## Crystals of three elements: band gap, density of states near the Fermi level and formation energy

I run PBE calculations in ABINIT for 13 crystals of three elements, and the table shows the resulting band gap, density of states near the Fermi level and formation energy. Unlike the other columns, the mean atomic mass follows directly from the formula.

| crystal | structure | band gap (eV) | DOS within 0.2 eV of the Fermi level (states/eV per atom) | formation energy (eV/atom) | mean atomic mass (u) |
|---|---|---|---|---|---|
| Ag2AuIr | Pmm2 | 0.0 | 0.8 | 0.2892 | 151.23 |
| Os2BSb | P2_1 | 0.0 | 0.7 | 0.3903 | 128.26 |
| Hf2Mo2C3 | R3m | 0.0 | 0.6 | −0.4249 | 83.56 |
| TiTa3C4 | P4/mmm | 0.0 | 0.3 | −0.7507 | 79.85 |
| TaW2Si6 | Fmmm | 0.0 | 0.3 | −0.3557 | 79.68 |
| TiInAs2 | P3m1 | 0.0 | 0.7 | −0.2069 | 78.13 |
| TiTaSi2 | Cmmm | 0.0 | 0.6 | −0.3727 | 71.25 |
| Ge3Sn2C3 | P3m1 | 0.0 | 0.2 | 0.4073 | 61.42 |
| TiBiO3 | cubic perovskite | 0.0 | 0.5 | −1.9421 | 60.97 |
| TiMoSi2 | P-6m2 | 0.0 | 0.5 | −0.3644 | 50.00 |
| NbSiC2 | P6_3mc | 0.0 | 0.4 | 0.1061 | 36.25 |
| InB3P4 | R3m | 0.0 | 0.2 | −0.1506 | 33.89 |
| CrCoB2 | Amm2 | 0.0 | 0.8 | −0.3645 | 33.14 |

Of all the crystals here, Ge3Sn2C3 comes out with the highest formation energy (0.4073 eV/atom), while TiBiO3 has the lowest (−1.9421 eV/atom). Here the mean atomic mass and the formation energy seem unrelated, at least in any way the table makes clear. The mean formation energy is −0.7274 eV/atom among the crystals that contain titanium (there are 5) and −0.0129 eV/atom among the others.